### Crystals that contain arsenic: formation energy, density, Fermi velocity and mean nearest-neighbour distance

This table reports calculated formation energy, density, Fermi velocity and mean nearest-neighbour distance for 6 crystals that contain arsenic. The calculations were made with PBE in Quantum ESPRESSO. Measured volumes are usually slightly smaller than those from PBE, and the calculated densities are accordingly slightly too low.

| crystal | structure | formation energy (eV/atom) | density (g/cm³) | mean Fermi velocity (×10⁵ m/s) | mean nearest-neighbour distance (Å) |
|---|---|---|---|---|---|
| VWAsC | R3m | -0.2193 | 10.35 | 3.0 | 2.2288 |
| ScAlAs2 | R-3m | -0.7061 | 4.67 | 4.8 | 2.6718 |
| B2AsN | Cm | -0.0377 | 4.20 | 5.0 | 1.6485 |
| Cd2AsCl | R-3m | -0.3575 | 5.63 | 5.6 | 2.8451 |
| Cd2AsBr | R-3m | -0.3192 | 6.07 | 5.7 | 2.8768 |
| Cd2AsI | R-3m | -0.2291 | 6.35 | 5.7 | 2.9286 |

Crystals that contain cadmium, of which there are 3, average 5.7 ×10⁵ m/s in Fermi velocity, while the others average 4.3 ×10⁵ m/s. Crystals with a larger mean nearest-neighbour distance mostly have a higher Fermi velocity as well. The tendency does not hold for VWAsC and B2AsN. The mean nearest-neighbour distance is 2.2288 Å for VWAsC and 1.6485 Å for B2AsN, so it is larger for VWAsC, whereas the Fermi velocity of VWAsC (3.0 ×10⁵ m/s) is lower than that of B2AsN (5.0 ×10⁵ m/s).